### Table of volume per atom, density and formation energy for crystals of space group Amm2

Below are the volume per atom, density and formation energy of 14 crystals of space group Amm2. These were computed, not measured. We used PET-MAD-S 1.6 as run in UPET 0.3.1. No calculation was needed for the mean atomic mass. The formula fixed it.

```json
[
  {"crystal": "Pb4Bi2PN", "volume per atom (Å³)": 27.44, "density (g/cm³)": 9.77, "mean atomic mass (u)": 161.5, "formation energy (eV/atom)": 0.265},
  {"crystal": "TaNb4C5", "volume per atom (Å³)": 11.65, "density (g/cm³)": 8.73, "mean atomic mass (u)": 61.3, "formation energy (eV/atom)": -0.340},
  {"crystal": "Mo2SiGe3", "volume per atom (Å³)": 14.56, "density (g/cm³)": 8.32, "mean atomic mass (u)": 73.0, "formation energy (eV/atom)": -0.163},
  {"crystal": "Zr3HfC3N", "volume per atom (Å³)": 12.73, "density (g/cm³)": 8.19, "mean atomic mass (u)": 62.8, "formation energy (eV/atom)": -1.349},
  {"crystal": "AlGa2In3N6", "volume per atom (Å³)": 10.89, "density (g/cm³)": 7.56, "mean atomic mass (u)": 49.6, "formation energy (eV/atom)": -0.155},
  {"crystal": "In2Ag2Te3Se", "volume per atom (Å³)": 32.64, "density (g/cm³)": 5.77, "mean atomic mass (u)": 113.4, "formation energy (eV/atom)": -0.347},
  {"crystal": "SrZrGaSb", "volume per atom (Å³)": 27.24, "density (g/cm³)": 5.64, "mean atomic mass (u)": 92.6, "formation energy (eV/atom)": -0.538},
  {"crystal": "Ga4Sb3As", "volume per atom (Å³)": 27.36, "density (g/cm³)": 5.46, "mean atomic mass (u)": 89.9, "formation energy (eV/atom)": -0.268},
  {"crystal": "YScInN3", "volume per atom (Å³)": 15.07, "density (g/cm³)": 5.34, "mean atomic mass (u)": 48.5, "formation energy (eV/atom)": -1.324},
  {"crystal": "ZnCd3S4", "volume per atom (Å³)": 23.81, "density (g/cm³)": 4.63, "mean atomic mass (u)": 66.4, "formation energy (eV/atom)": -0.858},
  {"crystal": "Sc2InB3N6", "volume per atom (Å³)": 10.38, "density (g/cm³)": 4.28, "mean atomic mass (u)": 26.8, "formation energy (eV/atom)": -0.253},
  {"crystal": "Al3InAs4", "volume per atom (Å³)": 24.21, "density (g/cm³)": 4.25, "mean atomic mass (u)": 61.9, "formation energy (eV/atom)": -0.541},
  {"crystal": "InB3P2N2", "volume per atom (Å³)": 12.25, "density (g/cm³)": 4.02, "mean atomic mass (u)": 29.7, "formation energy (eV/atom)": 0.047},
  {"crystal": "Al3GaAs3P", "volume per atom (Å³)": 22.29, "density (g/cm³)": 3.78, "mean atomic mass (u)": 50.8, "formation energy (eV/atom)": -0.596}
]
```

The volume per atom was largest for In2Ag2Te3Se (32.64 Å³) and smallest for Sc2InB3N6 (10.38 Å³). We saw a tendency in the table. Where the volume per atom was larger, the mean atomic mass was mostly higher too. The tendency failed for YScInN3 and TaNb4C5. YScInN3 had a larger volume per atom (15.07 Å³ against 11.65 Å³). But its mean atomic mass of 48.5 u was lower than the 61.3 u of TaNb4C5. Among the crystals that contain nitrogen, 6 in all, the volume per atom averaged 14.79 Å³. The remaining crystals averaged 22.97 Å³.